## Computed distance to the site's neighbours, change in volume per atom and substitution energy for point defects in crystals that contain antimony

Calculations with PET-OMAD-S, run in UPET, provide the distance to the site's neighbours, change in volume per atom and substitution energy of the 16 point defects in crystals that contain antimony below.

| crystal | crystal structure | defect | mean distance to neighbours (Å) | change in volume (%) | substitution energy (eV) |
|---|---|---|---|---|---|
| Bi2Sb2Te3Se3 | C2/m | I-doped, cell of 30 atoms | 3.19 | 2.29 | 0.0 |
| La2Zn2SbAsO2 | P4mm | In-doped, cell of 32 atoms | 2.97 | 2.20 | 0.8 |
| GaIn2SbAs2 | P3m1 | Sn-doped, cell of 24 atoms | 2.67 | 1.46 | 0.6 |
| Al5GaSb6 | Pm | Mg-doped, cell of 24 atoms | 2.74 | 1.26 | 0.3 |
| GaSb | wurtzite | Mg-doped, cell of 36 atoms | 2.74 | 0.94 | 0.2 |
| Sc6FeSb2 | P-62m | Pb-doped, cell of 27 atoms | 3.03 | 0.59 | 1.2 |
| LaPtSb | half-Heusler | Cd-doped, cell of 24 atoms | 3.03 | 0.26 | 1.5 |
| AlGaSbAs | R3m | Ge-doped, +0.8% biaxial strain in the (0001) plane, cell of 28 atoms | 2.49 | 0.13 | 1.0 |
| InCoCuSb | Pmn2_1 | Hg-doped, cell of 32 atoms | 2.64 | 0.00 | 0.6 |
| Zn2Ni2SbAs | P4mm | Ga-doped, cell of 24 atoms | 2.65 | -0.30 | -0.2 |
| Al2Ga5Sb7 | Imm2 | Si-doped, cell of 28 atoms | 2.61 | -0.30 | 0.8 |
| AlInSbAs | P3m1 | Cd-doped, cell of 36 atoms | 2.65 | -0.38 | 0.4 |
| Ga3Sb2As | P3m1 | S-doped, +3% biaxial strain in the (0001) plane, cell of 24 atoms | 2.54 | -1.31 | -0.5 |
| PdSbS | P2_13 | Ge-doped, cell of 24 atoms | 2.50 | -1.69 | -0.2 |
| LiMgSb | half-Heusler | Si-doped, cell of 24 atoms | 2.68 | -1.73 | 1.8 |
| GaInSb2 | Cm | Zn-doped, cell of 24 atoms | 2.62 | -2.07 | 0.3 |

A larger change in volume per atom generally goes along with a larger distance to the site's neighbours in this table, although the trend is not strict. Against the trend, the distance to the site's neighbours of Ge-doped AlGaSbAs is smaller than that of Si-doped LiMgSb, 2.49 Å against 2.68 Å, although its change in volume per atom is larger, 0.13 % against -1.73 %. The tendency fails for Sn-doped GaIn2SbAs2 and Cd-doped LaPtSb too. Here Sn-doped GaIn2SbAs2 has the larger change in volume per atom, 1.46 % against 0.26 %, but its distance to the site's neighbours (2.67 Å) is smaller than that of Cd-doped LaPtSb (3.03 Å).

All defects carry no charge. Their energies assume that atoms are exchanged with the pure elements.